The table below gives the electron affinity, minimum direct gap and ionisation energy of 10 films that contain gallium, as calculated with PBEsol+D3 in GPAW. The crystal structures had been relaxed with PBE before these calculations were made.

```
crystal,crystal structure,film,electron affinity (eV),minimum direct gap (eV),ionisation energy (eV)
Al3Ga3Sb3As2P(10-10),P31m,6.3 Å,4.69,0.82,5.1
GaAlP2(100),P-4m2,9.7 Å,4.59,1.29,5.5
Ga2Te3(010),Cc,12.9 Å,4.38,0.94,5.0
Ga2PN(11-20),P3m1,7.1 Å,4.37,1.03,5.4
Ga3Sb2P(100),I-4m2,8.5 Å,4.28,0.33,4.6
GaInAs2(11-20),R3m,8.4 Å,4.08,0.93,5.0
AlGa3As2P2(010),Cm,8.0 Å,4.04,1.54,5.2
AlGaInAs3(11-20),P3m1,8.3 Å,3.98,1.17,5.1
GaInSbAs(11-20),R3m,8.8 Å,3.90,0.77,4.7
Ga2AsN(11-20),R3m,3.6 Å,3.25,2.19,5.4
```

The ionisation energy and the minimum direct gap broadly rise together: the crystals with a higher ionisation energy mostly have a larger minimum direct gap. This does not hold for Al3Ga3Sb3As2P(10-10) and Ga2Te3(010). The ionisation energy of Al3Ga3Sb3As2P(10-10) is higher (5.1 eV against 5.0 eV), but its minimum direct gap is smaller, at 0.82 eV against 0.94 eV. Averaged over the 3 crystals that contain antimony, the ionisation energy comes to 4.8 eV. The other crystals give a mean of 5.2 eV. The highest ionisation energy in the table is found for GaAlP2(100) (5.5 eV), and the lowest for Ga3Sb2P(100) (4.6 eV).